The following table contains elastic constant C12, Fermi velocity and elastic constant C44 for 10 crystals that contain nickel. The values were calculated with GPAW at the PBEsol level.

| crystal | structure | C12 (GPa) | mean Fermi velocity (×10⁵ m/s) | C44 (GPa) |
|---|---|---|---|---|
| Co2NiGe | Heusler | 219 | 2.33 | 143.5 |
| NiIrRu2 | P-6m2 | 209 | 3.99 | 111.4 |
| AlCoNiRu | F-43m | 203 | 1.89 | 156.7 |
| ZnNi2Cu | Heusler | 175 | 5.98 | 136.7 |
| Al2NiRu | Heusler | 157 | 4.48 | 123.1 |
| NiCuSi | half-Heusler | 152 | 8.15 | 20.3 |
| NiSe | NiAs type | 131 | 4.17 | 22.9 |
| NiGe2 | fluorite | 104 | 7.94 | 36.9 |
| MnNiSb | half-Heusler | 97 | 8.01 | 60.8 |
| InNiSb | half-Heusler | 67 | 7.45 | 32.9 |

The elastic constant C44 is mostly lower where the Fermi velocity is higher. An exception is formed by MnNiSb and NiSe: the Fermi velocity of MnNiSb (8.01 ×10⁵ m/s) is higher than that of NiSe (4.17 ×10⁵ m/s), yet its elastic constant C44 (60.8 GPa) is higher than that of NiSe (22.9 GPa). When the 3 crystals that contain ruthenium are taken separately, their mean elastic constant C44 is 130.4 GPa, against 64.9 GPa for all others.